# Point defects in crystals that contain hafnium compared by change in volume per atom, maximum atomic spin moment, gap between filled and empty levels and distance to the site's neighbours

Below, change in volume per atom, maximum atomic spin moment, gap between filled and empty levels and distance to the site's neighbours for 6 point defects in crystals that contain hafnium. All of it was calculated in the unnamed code at the PBE level.

| crystal | crystal structure | defect | change in volume (%) | max. spin moment of an atom (μB) | gap between filled and empty levels (eV) | mean distance to neighbours (Å) |
|---|---|---|---|---|---|---|
| ZrHfSiGeO8 | I-4 | V-doped, cell of 48 atoms | -1.7 | 0.901 | 0.845 | 2.136 |
| Mg2HfSiO6 | R3 | Ga-doped, cell of 40 atoms | -1.1 | 0.084 | 0.000 | 2.039 |
| HfTiO4 | Cm | Nb-doped, cell of 48 atoms | 0.9 | 0.137 | 0.000 | 2.042 |
| MgHfSi2O7 | C2 | Al-doped, cell of 33 atoms | 1.3 | 0.314 | 0.347 | 1.788 |
| HfSn3O8 | C2/m | 12.5% N | 1.9 | 0.695 | 0.892 | 2.137 |
| HfSiN2O | P2_1 | Bi-doped, cell of 30 atoms | 4.9 | 0.225 | 0.195 | 2.202 |

As the maximum atomic spin moment goes up, the gap between filled and empty levels mostly goes up with it. Compare V-doped ZrHfSiGeO8 and HfSn3O8 with 12.5% N. The maximum atomic spin moment of V-doped ZrHfSiGeO8 is larger (0.901 μB against 0.695 μB), but its gap between filled and empty levels is smaller (0.845 eV against 0.892 eV). The maximum atomic spin moment spans from Ga-doped Mg2HfSiO6, at 0.084 μB, to V-doped ZrHfSiGeO8, at 0.901 μB.